The calculations used PBE as implemented in CP2K. They were carried out for 14 crystals that contain sulfur. The table gives the resulting elastic constant C11, band gap and volume per atom.

| crystal | C11 (GPa) | band gap (eV) | volume per atom (Å³) |
|---|---|---|---|
| ZnS (wurtzite) | 115.36 | 2.0 | 20.30 |
| CrAgS2 (R3m) | 117.00 | 0.8 | 18.51 |
| Hg4TeSeS2 (P3m1) | 59.05 | 0.0 | 30.63 |
| Ti2InS4I (P4/mmm) | 76.31 | 0.0 | 27.22 |
| ZrS (rock salt) | 319.28 | 0.0 | 17.94 |
| AgSbS2 (R3m) | 72.30 | 0.4 | 24.48 |
| Cd3Se2S (I-4m2) | 74.02 | 0.6 | 28.74 |
| InPS4 (I-4) | 31.77 | 2.2 | 25.81 |
| ZnCd2SeS2 (P3m1) | 79.72 | 0.6 | 25.52 |
| Zn3Se2S (I-4m2) | 106.41 | 1.3 | 22.59 |
| TiWSeS (P3m1) | 225.91 | 0.0 | 15.71 |
| Pb3Se2S (P-3m1) | 85.61 | 0.3 | 29.15 |
| ZnHgS2 (R3m) | 86.87 | 0.3 | 23.53 |
| LiCSN (P6_3mc) | 16.05 | 4.4 | 21.38 |

Sorted by elastic constant C11, the table starts with LiCSN at 16.05 GPa. It ends with ZrS at 319.28 GPa. Crystals with a higher elastic constant C11 mostly have a smaller volume per atom. Compare Pb3Se2S with LiCSN. Pb3Se2S has the higher elastic constant C11 of the two, 85.61 GPa against 16.05 GPa. Its volume per atom is still larger, 29.15 Å³ against 21.38 Å³. This pair is an exception.